For 11 crystals that contain germanium, the table gives the band gaps as r2SCAN0 calculations in VASP 6.6.1 yield them. Before these calculations, the crystal structures had been relaxed with PBEsol. The calculations play no part in the mean atomic mass, which the formula already gives.

| crystal | mean atomic mass (u) | band gap (eV) |
|---|---|---|
| Sc2GeTe2Se2 (C2) | 82.24 | 1.672 |
| Sc2GeTe2Se2 (Imm2) | 82.24 | 1.793 |
| SiGe7 (P3m1) | 67.06 | 1.590 |
| GeSeS (Pc) | 61.22 | 3.664 |
| HfGeO4 (P2_1/c) | 52.52 | 5.577 |
| Ge2SnC3 (P3m1) | 50.00 | 2.904 |
| Ba2SiGeO6 (P2_1) | 47.14 | 6.866 |
| Ge2SiN4 (Imma) | 32.77 | 4.667 |
| TiGe2O6 (C2) | 32.12 | 6.987 |
| TiGeO4 (P2_1/c) | 30.75 | 4.265 |
| Ti3GeO8 (Cmmm) | 28.69 | 4.246 |

Of all entries, TiGe2O6 shows the largest band gap (6.987 eV), while SiGe7 shows the smallest (1.590 eV). The mean atomic mass and the band gap mostly move in opposite directions in this table. Compare Ba2SiGeO6 with Ti3GeO8: the mean atomic mass of Ba2SiGeO6, 47.14 u, exceeds that of Ti3GeO8, 28.69 u, yet the band gap of Ba2SiGeO6, 6.866 eV, is larger than the 4.246 eV of Ti3GeO8. Another pair runs against the tendency. Although HfGeO4 shows the higher mean atomic mass (52.52 u, compared with 30.75 u for TiGeO4), its band gap of 5.577 eV is larger than that of TiGeO4 (4.265 eV). Of the crystals in the table, 5 contain oxygen. Their mean band gap is 5.588 eV, against 2.715 eV for the remainder. These calculations leave open whether every crystal listed here can be made. Some exist only on paper.